Table of mean nearest-neighbour distance and formation energy, crystals that contain iron

The table lists the mean nearest-neighbour distance and formation energy of 8 crystals that contain iron, calculated with PBE in GPAW.

```
crystal           mean nearest-neighbour distance (Å)  formation energy (eV/atom)
Fe2S3 (R-3c)                                   2.2569                      -0.417
FeBC (P6_3mc)                                  1.7500                       0.052
Fe3CoB4 (Pm)                                   1.9629                      -0.352
Fe6As2P (P-6)                                  2.3086                      -0.175
TiFe2O4 (spinel)                               1.9318                      -1.808
FePdSi2 (P2_1)                                 2.3761                      -0.397
NbMnFe4 (P-6m2)                                2.4960                      -0.046
FeNiB2 (Pmn2_1)                                1.9689                      -0.316
```

Range of the mean nearest-neighbour distance: from 1.7500 Å for FeBC to 2.4960 Å for NbMnFe4. In this set, the formation energy is no guide to the mean nearest-neighbour distance.